# Results for point defects in crystals that contain tellurium, maximum gap near the Fermi level, outward shift of the neighbours and maximum shift of a host atom

Calculated maximum gap near the Fermi level, outward shift of the neighbours and maximum shift of a host atom are given for 12 point defects in crystals that contain tellurium. The calculations were done with rev-vdW-DF2 in VASP 6.6.1.

| crystal | crystal structure | defect | max. gap near the Fermi level (eV) | mean outward shift of neighbours (Å) | max. shift of a host atom (Å) |
|---|---|---|---|---|---|
| SnPb4Te2S3 | R3m | Pb vacancy (site 2 of 4), cell of 29 atoms | 0.66 | 0.039 | 0.17 |
| MoTe2 | P6_3/mmc | Mo-on-Te antisite, +1% biaxial strain in the (0001) plane, cell of 24 atoms | 0.25 | -0.138 | 0.14 |
| Mo2Te3Se | P3m1 | Mo-on-Se antisite, cell of 24 atoms | 0.30 | -0.135 | 0.14 |
| MoTeSe | Cm | Te vacancy (site 1 of 4), cell of 23 atoms | 0.23 | -0.083 | 0.16 |
| WMoTe4 | P-6m2 | W-on-Mo antisite, cell of 24 atoms | 0.75 | 0.003 | 0.00 |
| GeBi2Sb2Te7 | P3m1 | Te vacancy (site 5 of 7), cell of 35 atoms | 0.26 | -0.060 | 0.37 |
| Ge2SnTe2Se | P3m1 | Ge vacancy (next to 3 Se and 3 Te), cell of 23 atoms | 0.55 | -0.008 | 0.50 |
| Sc2Ge2Te5 | P-3m1 | Ge vacancy, cell of 35 atoms | 0.74 | -0.014 | 0.29 |
| WMoTe2Se2 | P-6m2 | Mo-on-W antisite, −0.75% biaxial strain in the (0001) plane, cell of 24 atoms | 0.55 | -0.006 | 0.01 |
| YInGe2Te5 | P3m1 | Ge vacancy (site 1 of 2), cell of 35 atoms | 0.23 | 0.024 | 0.29 |
| W2TeSe3 | P3m1 | Se vacancy (site 1 of 3), cell of 23 atoms | 0.30 | -0.078 | 0.09 |
| ScGe2SbTe5 | P3m1 | Ge-on-Sb antisite, cell of 36 atoms | 0.43 | -0.055 | 0.10 |

Between maximum gap near the Fermi level and maximum shift of a host atom, no clear connection appears in this table. Of all entries, the maximum shift of a host atom of the Ge vacancy in Ge2SnTe2Se is largest (0.50 Å). That of the W-on-Mo antisite in WMoTe4 is smallest (0.00 Å). The crystals that contain germanium number 5. A mean maximum shift of a host atom of 0.31 Å is found for them, against 0.10 Å for the rest.